# Crystals of space group P4/nmm: formation energy and volume per atom

For 9 crystals of space group P4/nmm, the table gives the formation energy and volume per atom that SevenNet 0.13.0 yields at the SevenNet-l3i5 level.

| crystal | formation energy (eV/atom) | volume per atom (Å³) |
|---|---|---|
| ZrNiP2 | −0.9671 | 14.724 |
| HfGeTe | −0.6714 | 21.644 |
| YMnSi | −0.6108 | 18.406 |
| MgCuAs | −0.3586 | 16.796 |
| MnAlGe | −0.2394 | 14.937 |
| FeBrCl | −0.1164 | 21.901 |
| NaAgPdH4 | 0.0198 | 11.880 |
| LiAl2Cd2 | 0.0327 | 22.043 |
| ZrRuN | 0.0336 | 14.477 |

The formation energy does not follow the volume per atom in any clear way here. A volume per atom of 14.724 Å³ for ZrNiP2 and 14.477 Å³ for ZrRuN puts the two close together, but the formation energy sets them apart: −0.9671 eV/atom against 0.0336 eV/atom.